Calculated values: maximum atomic spin moment, density of states near the Fermi level and degree of spin polarisation near the Fermi level of crystals of space group Fmm2

Calculations with PBE in CP2K supplied the maximum atomic spin moment, density of states near the Fermi level and degree of spin polarisation near the Fermi level of the 11 crystals of space group Fmm2 shown in the table. All structures had been relaxed with PBEsol prior to the calculations reported here.

```
crystal      max. spin moment of an atom (μB)  DOS within 0.2 eV of the Fermi level (states/eV per atom)  degree of spin polarisation (%)
Fe3PdB2                                   2.4                                                      0.503                               20
Fe3PtB2                                   2.3                                                      0.510                               20
Fe3NiB2                                   2.2                                                      0.585                               13
FeCoNi2B2                                 2.1                                                      0.871                               38
Fe3CoB2                                   2.0                                                      0.717                               21
MnFe3B2                                   1.9                                                      0.735                                9
Rb2OsBr3Cl3                               1.5                                                      0.571                              100
Cs2OsBr3Cl3                               1.5                                                      0.643                              100
Na2OsBr3Cl3                               1.5                                                      0.504                               99
K2OsBr3Cl3                                1.5                                                      0.525                              100
Tl2OsBr3Cl3                               1.4                                                      0.489                               99
```

The maximum atomic spin moment ranges from 1.4 μB for Tl2OsBr3Cl3 to 2.4 μB for Fe3PdB2. A larger maximum atomic spin moment tends to go with a lower degree of spin polarisation near the Fermi level, although not in every case. Take Fe3PdB2 and MnFe3B2. The maximum atomic spin moment of Fe3PdB2 is larger, 2.4 μB against 1.9 μB, but its degree of spin polarisation near the Fermi level, 20 %, is higher than that of MnFe3B2, 9 %. Another counterexample is Rb2OsBr3Cl3, whose maximum atomic spin moment is larger than that of Tl2OsBr3Cl3 (1.5 μB against 1.4 μB), while its degree of spin polarisation near the Fermi level, at 100 %, is higher than the 99 % of Tl2OsBr3Cl3. Along the series Fe3NiB2 2.2 μB, Fe3PdB2 2.4 μB, Fe3PtB2 2.3 μB, in which a single element descends one group, the maximum atomic spin moment changes direction along the way.